## Calculated outward shift of the neighbours, maximum shift of a host atom and defect formation energy of sulfur vacancies

All values in the table were calculated with MACE-MPA-0 in MACE and give the outward shift of the neighbours, maximum shift of a host atom and defect formation energy of 14 sulfur vacancies.

```
crystal     crystal structure                                                                 defect  mean outward shift of neighbours (Å)  max. shift of a host atom (Å)  defect formation energy (eV)
CdPb2SeS2               P-3m1                                            S vacancy, cell of 23 atoms                                 0.026                          0.350                         1.602
Cd5Se2S3                  R3m                              S vacancy (site 1 of 3), cell of 29 atoms                                −0.270                          0.749                         2.619
Cd8SeS7                  Cmmm                              S vacancy (site 2 of 3), cell of 31 atoms                                 0.130                          0.184                         1.562
Al2CdS4                   I-4                                            S vacancy, cell of 34 atoms                                −0.400                          1.098                         3.307
Ti2SeS                   Imm2                                            S vacancy, cell of 31 atoms                                 0.073                          0.100                         3.881
ScCuS2                   P3m1                              S vacancy (3-fold site), cell of 35 atoms                                −0.659                          0.691                         2.833
ZnS                      Imm2  S vacancy, +0.75% biaxial strain in the (110) plane, cell of 31 atoms                                −0.158                          0.651                         2.182
SnPb3S4                P4/mmm                    S vacancy (next to 5 Pb and 1 Sn), cell of 31 atoms                                −0.007                          0.312                         1.875
Hf2SN2                   Immm                                            S vacancy, cell of 24 atoms                                 0.060                          0.097                         3.741
Mg2SeS                    R3m                              S vacancy (site 2 of 2), cell of 31 atoms                                −0.228                          0.411                         4.764
MgZn4SeS4                 R3m                              S vacancy (site 4 of 4), cell of 29 atoms                                −0.245                          0.632                         3.817
TiWCS                   P-6m2                              S vacancy (next to 6 W), cell of 31 atoms                                −0.015                          0.054                         2.089
ZnCd3S4                 P-43m                                            S vacancy, cell of 31 atoms                                −0.265                          0.589                         2.548
Tl2SnAs2S6                P-3                                            S vacancy, cell of 32 atoms                                −0.198                          0.329                         1.022
```

The S vacancy in Al2CdS4 has the largest maximum shift of a host atom in the table (1.098 Å), and the S vacancy in TiWCS has the smallest maximum shift of a host atom (0.054 Å). In general, the maximum shift of a host atom is smaller for crystals whose outward shift of the neighbours is larger. Compared with the S vacancy in TiWCS, the S vacancy in Cd8SeS7 has the larger outward shift of the neighbours (0.130 Å against −0.015 Å), yet its maximum shift of a host atom is larger, at 0.184 Å against 0.054 Å. The S vacancy in ZnS is a further exception: its outward shift of the neighbours is larger than that of the S vacancy in Mg2SeS (−0.158 Å vs. −0.228 Å), yet its maximum shift of a host atom is larger than that of the S vacancy in Mg2SeS (0.651 Å vs. 0.411 Å). All defects are neutral. Their energies are given for exchange of atoms with the pure elements.